Table of outward shift of the neighbours and maximum shift of a host atom: aluminium vacancies

For 9 aluminium vacancies, the outward shift of the neighbours and maximum shift of a host atom were calculated with r2SCAN, using VASP. The values are collected below.

\begin{tabular}{lrrrr}
\hline
crystal & crystal structure & defect & mean outward shift of neighbours (Å) & max. shift of a host atom (Å) \\
\hline
Al2CdSe4 & I-4 & Al vacancy (site 1 of 2), cell of 34 atoms & -0.460 & 0.9 \\
Al4GaSb2As3 & Imm2 & Al vacancy (next to 2 As and 2 Sb), cell of 29 atoms & -0.252 & 0.4 \\
Al2GaBAs4 & Cm & Al vacancy (site 1 of 2), cell of 31 atoms & -0.114 & 0.5 \\
AlInAs2 & Pmn2\_1 & Al vacancy, cell of 31 atoms & -0.086 & 0.3 \\
Al4CuRu & R-3m & Al vacancy (4-fold site), cell of 23 atoms & -0.051 & 0.2 \\
Al3Sn & I4/mmm & Al vacancy (site 2 of 2), cell of 31 atoms & -0.043 & 0.2 \\
AlAs & zinc blende & Al vacancy, cell of 31 atoms & -0.020 & 0.0 \\
AlInSbAs & P3m1 & Al vacancy (next to 4 As), cell of 35 atoms & 0.168 & 0.3 \\
Sc3Al2N5 & C2/m & Al vacancy, cell of 29 atoms & 0.168 & 0.2 \\
\hline
\end{tabular}

In most cases a crystal whose outward shift of the neighbours is larger than another's has a maximum shift of a host atom that is smaller. This does not hold for the Al vacancy in AlInSbAs against the Al vacancy in Al4CuRu. With 0.168 Å its outward shift of the neighbours is larger than the -0.051 Å of the Al vacancy in Al4CuRu, but its maximum shift of a host atom is larger: 0.3 Å compared with 0.2 Å.